We calculated the maximum gap near the Fermi level, distance to the site's neighbours, change in volume per atom and substitution energy of 8 chlorine-doped crystals that contain sulfur with r2SCAN+D3(BJ), using the unnamed code, and collect the results here.

```
crystal     crystal structure                                                                defect  max. gap near the Fermi level (eV)  mean distance to neighbours (Å)  change in volume (%)  substitution energy (eV)
CdCu2SiS4              Pmn2_1                                            Cl-doped, cell of 32 atoms                               1.241                           2.8299                 2.866                     1.979
In2Ag2Se3S                 C2                                            Cl-doped, cell of 32 atoms                               0.514                           2.7952                 2.152                     0.653
SnS2                CdI2 type  Cl-doped, +1.6% biaxial strain in the (0001) plane, cell of 27 atoms                               1.621                           2.7751                 1.174                    -0.166
SnSeS                    P3m1                                            Cl-doped, cell of 36 atoms                               0.573                           2.7736                 0.705                    -0.263
Pt2Sn3S10                C2/m                                            Cl-doped, cell of 45 atoms                               1.427                           2.7379                -0.332                     0.165
HfS2                CdI2 type                                            Cl-doped, cell of 27 atoms                               1.472                           2.6782                -0.221                    -0.009
ZrHf2S6                 P-3m1                                            Cl-doped, cell of 36 atoms                               1.131                           2.6735                -0.190                    -0.205
MoSeS                   P-6m2                                            Cl-doped, cell of 24 atoms                               0.761                           2.4853                -1.262                     0.591
```

In this table, Cl-doped CdCu2SiS4 has the largest change in volume per atom, at 2.866 %, and Cl-doped MoSeS the smallest, at -1.262 %. The distance to the site's neighbours and the change in volume per atom tend to move in the same direction here, so crystals with a larger distance to the site's neighbours generally have a larger change in volume per atom. Compare Cl-doped Pt2Sn3S10 and Cl-doped ZrHf2S6. The distance to the site's neighbours is larger for Cl-doped Pt2Sn3S10 (2.7379 Å against 2.6735 Å), but the change in volume per atom of Cl-doped Pt2Sn3S10 is smaller (-0.332 % against -0.190 %), contrary to the trend.

These are neutral defects, and the energies assume that atoms are exchanged with the pure elements.